Listed below are 6 crystals of space group C2/m together with their density, band gap and volume per atom. These quantities were computed at the PBE level, and VASP 6.6.1 was used for all calculations.

\begin{tabular}{lrrr}
\hline
crystal & density (g/cm³) & band gap (eV) & volume per atom (Å³) \\
\hline
Tl & 10.8 & 0.00 & 31.34 \\
Si4Se3 & 4.2 & 0.00 & 19.67 \\
TiTe2 & 6.0 & 0.00 & 27.90 \\
Na3AlO3 & 2.4 & 2.51 & 14.35 \\
NaH3 & 0.7 & 2.91 & 15.01 \\
La2O3 & 6.4 & 3.45 & 16.96 \\
\hline
\end{tabular}

A larger volume per atom is generally accompanied by a smaller band gap, although the trend is not strict. A deviation is observed for La2O3 compared with Na3AlO3. Its volume per atom is larger (16.96 Å³ against 14.35 Å³), but its band gap (3.45 eV) is larger than that of Na3AlO3 (2.51 eV).